The table below lists the band gap and effective hole mass of 9 crystals that contain magnesium, calculated with rev-vdW-DF2 in VASP. The crystal structures were relaxed with PBEsol before these calculations. Unlike the other columns, the mean atomic mass follows from the formula alone and was not calculated.

| crystal | structure | band gap (eV) | mean atomic mass (u) | hole mass (mₑ) |
|---|---|---|---|---|
| NaMgVO4 | Cmcm | 3.6 | 23.18 | 2.721 |
| MgGa2Se4 | I-4 | 1.9 | 68.52 | 0.381 |
| Mg3CdTe4 | Pm | 1.8 | 86.97 | 0.415 |
| MgGa2TeSe3 | P1 | 1.6 | 75.47 | 0.342 |
| MgGa2Te3Se | P1 | 1.5 | 89.36 | 0.311 |
| Mg2ZnCdTe4 | Pm | 1.5 | 92.10 | 0.358 |
| MgGa2Te2Se2 | C2 | 1.4 | 82.41 | 0.269 |
| MgGa2Te4 | I-4 | 1.3 | 96.31 | 0.278 |
| MgZn2CdTe4 | Pm | 1.0 | 97.23 | 0.265 |

The band gap ranges from 1.0 eV for MgZn2CdTe4 to 3.6 eV for NaMgVO4. In general, a larger band gap goes with a larger effective hole mass in this table, though not in every case. This does not hold for MgGa2Se4 and Mg3CdTe4. The band gap of MgGa2Se4 is larger (1.9 eV against 1.8 eV), while its effective hole mass is smaller (0.381 mₑ against 0.415 mₑ).